## Crystals of space group I-4 that contain phosphorus and their net spin moments per atom

The table below holds 11 crystals of space group I-4 that contain phosphorus. Its columns give the net spin moments per atom. The values come from calculations with PBE in VASP 6.6.1. The mean atomic mass follows from the formula, not from the calculations.

```
crystal	net moment per atom (μB)	mean atomic mass (u)
Nb2MnP	0.000	68
V2CoP	0.000	48
NiPd2P	0.000	76
Cr2NiP	0.000	48
TaOsP2O8	0.250	47
LiFePO4	0.571	23
CrFe2P	0.706	49
LiMnPO4	0.714	22
Fe2NiP	0.936	50
Fe3P	1.414	50
Mn2CoP	1.524	50
```

For CrFe2P and LiMnPO4, the net spin moment per atom nearly matches, at 0.706 μB and 0.714 μB. The mean atomic mass clearly does not, at 49 u and 22 u. The mean atomic mass does not follow the net spin moment per atom in any clear way. Neither rises nor falls with the other. Split the table into two groups. The 4 crystals that contain iron average 0.907 μB in net spin moment per atom. The rest average 0.355 μB.